For 8 crystals that contain gallium, PBEsol calculations in VASP yield the band gap and formation energy shown in the table. The calculations do not produce the mean atomic mass. The formula determines it.

| crystal | structure | mean atomic mass (u) | band gap (eV) | formation energy (eV/atom) |
|---|---|---|---|---|
| NaAlGa | P4/nmm | 39.90 | 0.0 | −0.07 |
| MgGaNi2 | Heusler | 52.85 | 0.0 | −0.34 |
| GaPd2 | P-62m | 94.19 | 0.0 | −0.61 |
| AlGaRh2 | P-3m1 | 75.63 | 0.0 | −0.90 |
| Ti2GaCuS6 | R3 | 42.14 | 0.2 | −0.94 |
| Al9Ga2InN12 | P31m | 27.72 | 2.7 | −1.22 |
| Sc2AlGaN4 | C2/m | 30.33 | 1.0 | −1.38 |
| GaBiO3 | R32 | 65.34 | 1.4 | −1.45 |

Crystals with a higher formation energy mostly have a smaller band gap. Compare Al9Ga2InN12 and Sc2AlGaN4. The formation energy of Al9Ga2InN12 is higher, −1.22 eV/atom against −1.38 eV/atom, yet its band gap of 2.7 eV is larger than the 1.0 eV of Sc2AlGaN4. As a rule, PBEsol underestimates band gaps relative to measurement.